# Mean nearest-neighbour distance and work function of films that contain selenium

This data set contains 10 films that contain selenium. For each, VASP with r2SCAN provides the calculated mean nearest-neighbour distance and work function.

\begin{tabular}{lrrrr}
\hline
crystal & crystal structure & film & mean nearest-neighbour distance (Å) & work function (eV) \\
\hline
Ta4InTe4Se4(001) & F-43m & 16.5 Å & 2.610 & 4.85 \\
PdTeSe(11-20) & P3m1 & 7.8 Å & 2.578 & 4.75 \\
ZrSiSe(100) & P4/nmm & 3.6 Å & 2.538 & 4.74 \\
MgCdSe2(11-20) & R-3m & 5.9 Å & 2.702 & 4.71 \\
GaIn2Te2Se(11-20) & P3m1 & 6.3 Å & 2.762 & 4.63 \\
Sn3TeSe2(11-20) & P-3m1 & 6.5 Å & 2.888 & 4.20 \\
Cs2PdPt2Se4(110) & Fmmm & 11.4 Å & 2.696 & 4.05 \\
TiSe(11-20) & – & 8 Å, Se at the surface & 2.498 & 3.78 \\
Ti5Se3S2(11-20) & – & 8 Å, S at the surface & 2.483 & 3.51 \\
LaSe(110) & rock salt & 6.4 Å & 2.977 & 2.28 \\
\hline
\end{tabular}

In these data, the work function does not follow the mean nearest-neighbour distance in any clear way. At 4.85 eV, the work function of Ta4InTe4Se4(001) is the largest in the table. LaSe(110) sits at the other end with 2.28 eV. Averaged over the 4 crystals that contain tellurium, the work function comes to 4.61 eV. The other crystals give a mean of 3.84 eV.